The table that follows reports the elastic constant C12 and basal-plane thermal expansion coefficient at 300 K of 8 crystals of space group I4/mmm, each calculated with PET-OMAD-S in UPET 0.3.1.

| crystal | C12 (GPa) | basal-plane thermal expansion coefficient at 300 K (×10⁻⁶/K) |
|---|---|---|
| Rb2HgO2 | 17 | 36.76 |
| TaGa3 | 145 | 16.66 |
| Sc2GaN3 | 58 | 14.21 |
| TaAs2 | 118 | 10.68 |
| Sr2Bi | 13 | 18.30 |
| LuAu2 | 96 | 15.38 |
| SrCu2Se2 | 19 | 23.35 |
| BePd2 | 102 | 10.82 |

The highest elastic constant C12 in the table belongs to TaGa3 (145 GPa), and the lowest belongs to Sr2Bi (13 GPa). There is a broad tendency for the elastic constant C12 to be lower in crystals whose basal-plane thermal expansion coefficient at 300 K is larger. An exception is TaGa3: its basal-plane thermal expansion coefficient at 300 K is larger than that of Sc2GaN3 (16.66 ×10⁻⁶/K against 14.21 ×10⁻⁶/K), yet its elastic constant C12 is higher (145 GPa against 58 GPa).